**Crystals that contain molybdenum compared by mean nearest-neighbour distance and Young's modulus**

Calculated values of mean nearest-neighbour distance and Young's modulus are tabulated for 16 crystals that contain molybdenum. The method is r2SCAN and the unnamed program.

| crystal | mean nearest-neighbour distance (Å) | Young's modulus (GPa) |
|---|---|---|
| WMoSiGe3 (Amm2) | 2.6393 | 386 |
| TaMo2 (I4/mmm) | 2.7452 | 300 |
| MoO3 (Cmcm) | 1.7646 | 129 |
| TiNbMoC2 (R3m) | 2.1311 | 351 |
| TiTaAlMo (P4mm) | 2.7501 | 207 |
| Zr2Mo2CN (I-4m2) | 2.0873 | 192 |
| Zr3MoN4 (P-6m2) | 2.2328 | 333 |
| VNi4Mo (Pmmn) | 2.5073 | 267 |
| VMoSi4 (Cmme) | 2.5539 | 381 |
| MoP2 (Cmc2_1) | 2.2675 | 326 |
| Ti2RuMo (P4/mmm) | 2.6807 | 211 |
| ZrNbMoC2 (R3m) | 2.1954 | 328 |
| MoSiC2 (P6_3mc) | 1.9294 | 283 |
| Mo2SiGe3 (Amm2) | 2.6361 | 376 |
| NbW4Mo (C2/m) | 2.7473 | 362 |
| TiNb2MoN4 (P3m1) | 2.1824 | 517 |

The mean nearest-neighbour distance does not follow the Young's modulus in any evident way in these data. The highest Young's modulus belongs to TiNb2MoN4 (517 GPa) and the lowest to MoO3 (129 GPa).

Whether each of these crystals can be made is not something such calculations reveal, and some are known only on paper.